Calculated minimum optical phonon frequency, elastic constant C11, density and formation energy for crystals of space group P-3m1

The table lists the minimum optical phonon frequency, elastic constant C11, density and formation energy of 9 crystals of space group P-3m1, all calculated with MACE-MPA-0 in MACE.

```
crystal,min. optical phonon at Γ (cm⁻¹),C11 (GPa),density (g/cm³),formation energy (eV/atom)
ZrHf2C2N,91,526,10.8,-1.298
MgHfCu2O4,-32,195,6.2,-1.938
Mg2PbS3,61,107,4.7,-1.079
Ni3Ag2Au,61,217,11.3,0.244
HfAu2PbO4,-31,150,10.9,-1.428
Nb2VCN2,88,445,7.4,-0.827
Gd2O3,91,234,8.3,-3.588
Sr3TiNb2O9,65,276,5.4,-3.047
Fe5Ni,44,180,7.9,0.092
```

As the elastic constant C11 goes up, the minimum optical phonon frequency mostly goes up with it. Compare MgHfCu2O4 and Mg2PbS3. The elastic constant C11 of MgHfCu2O4 is higher (195 GPa against 107 GPa), but its minimum optical phonon frequency is lower (−32 cm⁻¹ against 61 cm⁻¹). ZrHf2C2N has the highest elastic constant C11 in the table, 526 GPa, while Mg2PbS3 has the lowest, 107 GPa. In this table, a negative phonon frequency stands for an imaginary one. An imaginary frequency means the structure is not stable in this form.